The 10 sheets that contain indium in the table below are compared by their minimum direct gap and layer spacing, which were computed with the unnamed plane-wave code at the r2SCAN+D4 level.

| crystal | form | minimum direct gap (eV) | layer spacing (Å) |
|---|---|---|---|
| In2TeSe | 2 layers | 1.22 | 8.72 |
| GaInTe2 | parallel, Te over Ga | 1.29 | 8.79 |
| In6Te2Se3S | 2 layers | 1.47 | 8.71 |
| GaInS2 | 3 layers | 1.47 | 8.04 |
| GaInSe2 | 2 layers | 1.53 | 8.35 |
| In2SeS | 2 layers | 1.67 | 8.18 |
| Ga3InSe4 | 2 layers | 1.82 | 8.17 |
| AlIn3Se4 | 4 layers | 1.92 | 4.89 |
| InSe | 2 layers | 2.06 | 4.87 |
| InS | 3 layers | 2.30 | 4.40 |

There is a tendency in the table for a larger minimum direct gap to go together with a smaller layer spacing, even if not every crystal fits it. One exception can be seen when comparing In2SeS with GaInS2. Although In2SeS has the larger minimum direct gap (1.67 eV against 1.47 eV), its layer spacing of 8.18 Å is larger than that of GaInS2, which is 8.04 Å. Among the 3 crystals that contain tellurium, the minimum direct gap averages 1.33 eV, whereas the other crystals average 1.82 eV. The two ends of the range of minimum direct gap are InS, with the largest minimum direct gap of 2.30 eV, and In2TeSe, with the smallest minimum direct gap of 1.22 eV.